# Formation energy, density and band gap of crystals of three elements from calculation

We calculated the formation energy, density and band gap of 8 crystals of three elements with PW91 in SIESTA 5.4.2, and the table collects the results.

| crystal | structure | formation energy (eV/atom) | density (g/cm³) | band gap (eV) |
|---|---|---|---|---|
| GeSb2Te4 | I-4m2 | 0.006 | 6.00 | 0.000 |
| CaMg2Bi2 | P-3m1 | −0.586 | 5.44 | 0.454 |
| HfWO5 | I4mm | −2.701 | 5.39 | 1.446 |
| CdZnS2 | P-3m1 | −0.567 | 5.29 | 0.767 |
| NaNbO2 | P3m1 | −1.786 | 5.24 | 0.000 |
| YAlO3 | R-3c | −3.426 | 5.23 | 5.026 |
| ZnIn2Se4 | Aem2 | −0.615 | 5.18 | 0.876 |
| YScO3 | R3c | −3.667 | 4.63 | 4.541 |

Among these crystals, YScO3 has the lowest density, 4.63 g/cm³, while that of GeSb2Te4 is highest, 6.00 g/cm³. The density and the formation energy tend to rise together: a higher density usually means a higher formation energy. HfWO5 and ZnIn2Se4 go against this tendency: HfWO5 has the higher density (5.39 g/cm³ against 5.18 g/cm³), yet its formation energy, −2.701 eV/atom, is lower than that of ZnIn2Se4, −0.615 eV/atom.